Below you will find 17 tantalum-doped crystals that contain oxygen. Their maximum gap near the Fermi level, distance to the site's neighbours and change in volume per atom were calculated with PBEsol, and the unnamed code was the program used.

| crystal | crystal structure | defect | max. gap near the Fermi level (eV) | mean distance to neighbours (Å) | change in volume (%) |
|---|---|---|---|---|---|
| SrHfO3 | Pnma | Ta-doped, cell of 40 atoms | 3.78 | 2.0198 | -0.545 |
| ZrTi3O8 | Pm | Ta-doped, cell of 24 atoms | 3.10 | 1.9275 | 3.056 |
| LuVO4 | I4_1/a | Ta-doped, cell of 24 atoms | 2.64 | 1.8661 | 1.637 |
| ZrHf3O8 | P-4m2 | Ta-doped, cell of 48 atoms | 3.98 | 1.9947 | -0.261 |
| LaNbO4 | I4_1/a | Ta-doped, cell of 48 atoms | 4.15 | 1.8715 | 0.004 |
| Ba3Nb2O8 | R-3m | Ta-doped, cell of 26 atoms | 4.55 | 1.8506 | 0.094 |
| Ti2SiGeO8 | Immm | Ta-doped, cell of 36 atoms | 1.20 | 1.9685 | 1.289 |
| Na2MoO4 | spinel | Ta-doped, cell of 56 atoms | 4.27 | 1.8581 | 0.619 |
| CaTiGeO5 | C2/c | Ta-doped, cell of 32 atoms | 3.03 | 1.9830 | 1.243 |
| MgMoO4 | C2/m | Ta-doped, cell of 24 atoms | 3.30 | 1.8488 | 0.866 |
| Ge2SnO6 | C2 | Ta-doped, cell of 36 atoms | 2.65 | 1.8489 | 2.695 |
| LiNbO3 | R-3 | Ta-doped, cell of 40 atoms | 3.98 | 1.9995 | 0.081 |
| BaSrZr2O6 | I-42m | Ta-doped, cell of 40 atoms | 3.42 | 2.0120 | -0.663 |
| HfW2O8 | P-3m1 | Ta-doped, cell of 33 atoms | 3.66 | 1.8480 | 0.972 |
| LaYNb2O8 | C2 | Ta-doped, cell of 24 atoms | 3.62 | 1.9038 | -0.055 |
| KNbO3 | R3m | Ta-doped, cell of 45 atoms | 2.15 | 2.0019 | -0.188 |
| Y2O3 | C2/m | Ta-doped, cell of 45 atoms | 3.52 | 2.2640 | -0.986 |

As a general pattern, the change in volume per atom tends to be smaller where the distance to the site's neighbours is larger. Some crystals may not follow it. Not every pair follows it. Compare Ta-doped ZrTi3O8 and Ta-doped MgMoO4: the distance to the site's neighbours of Ta-doped ZrTi3O8 is 1.9275 Å, that of Ta-doped MgMoO4 is 1.8488 Å, but for the change in volume per atom we find 3.056 % for Ta-doped ZrTi3O8 and 0.866 % for Ta-doped MgMoO4, so the change in volume per atom of Ta-doped ZrTi3O8 is larger. Looking down the column, Ta-doped Y2O3 has the largest distance to the site's neighbours in the table (2.2640 Å), while Ta-doped HfW2O8 has the smallest (1.8480 Å). Even with almost the same distance to the site's neighbours, 1.8489 Å for Ta-doped Ge2SnO6 and 1.8480 Å for Ta-doped HfW2O8, these two crystals differ clearly in change in volume per atom, at 2.695 % and 0.972 %.